All values in the table were calculated with PBEsol using the unnamed plane-wave code. They cover the mean nearest-neighbour distance and electronic permittivity of 7 crystals that contain indium.

```
crystal     structure  mean nearest-neighbour distance (Å)  electronic relative permittivity
In2C3N6          R-3c                                1.406                              4.18
InF3             R-3c                                2.080                              2.36
Y5In3O12           P1                                2.178                              4.60
Sc2GaInN4        R-3m                                2.213                              9.09
Al3GaIn2P6         Cm                                2.385                              9.52
Al2GaInN4         I-4                                1.934                              5.69
AlInP2            R3m                                2.407                              9.49
```

The largest mean nearest-neighbour distance belongs to AlInP2 and the smallest mean nearest-neighbour distance to In2C3N6. The mean nearest-neighbour distance follows the electronic permittivity in most cases: a higher electronic permittivity, a larger mean nearest-neighbour distance. The trend does not hold for In2C3N6 compared with InF3. With an electronic permittivity of 4.18 against 2.36, In2C3N6 still has the smaller mean nearest-neighbour distance, 1.406 Å against 2.080 Å.